# Calculated Fermi velocity, volume per atom and formation energy of crystals that contain tantalum

In this exercise we examine 9 crystals that contain tantalum. The table reports their Fermi velocity, volume per atom and formation energy, each calculated with rev-vdW-DF2 as implemented in Quantum ESPRESSO 7.5.

| crystal | structure | mean Fermi velocity (×10⁵ m/s) | volume per atom (Å³) | formation energy (eV/atom) |
|---|---|---|---|---|
| TaSiC2 | Pmm2 | 3.681 | 11.60 | 0.429 |
| TaSiC2 | R3m | 3.771 | 12.73 | 0.357 |
| TaNbAg2 | P4/mmm | 4.836 | 17.20 | 0.282 |
| TaAlW | P-6m2 | 4.818 | 16.75 | 0.207 |
| TaAs | P6_3/mmc | 4.700 | 21.69 | 0.162 |
| TaNbRu2 | P4/mmm | 3.890 | 15.85 | -0.265 |
| TaC | P6_3/mmc | 6.509 | 13.04 | -0.481 |
| TaS2 | R-3m | 5.192 | 19.63 | -1.179 |
| TaS2 | CdI2 type | 5.249 | 19.14 | -1.191 |

A general tendency may be observed here: the higher the Fermi velocity, the lower, as a rule, the formation energy. The tendency does not hold in every case. Compare TaNbAg2 and TaNbRu2: the former has the higher Fermi velocity (4.836 ×10⁵ m/s against 3.890 ×10⁵ m/s), but its formation energy is higher (0.282 eV/atom against -0.265 eV/atom). The Fermi velocity is highest for TaC, which reaches 6.509 ×10⁵ m/s, and lowest for TaSiC2 (Pmm2), which has 3.681 ×10⁵ m/s.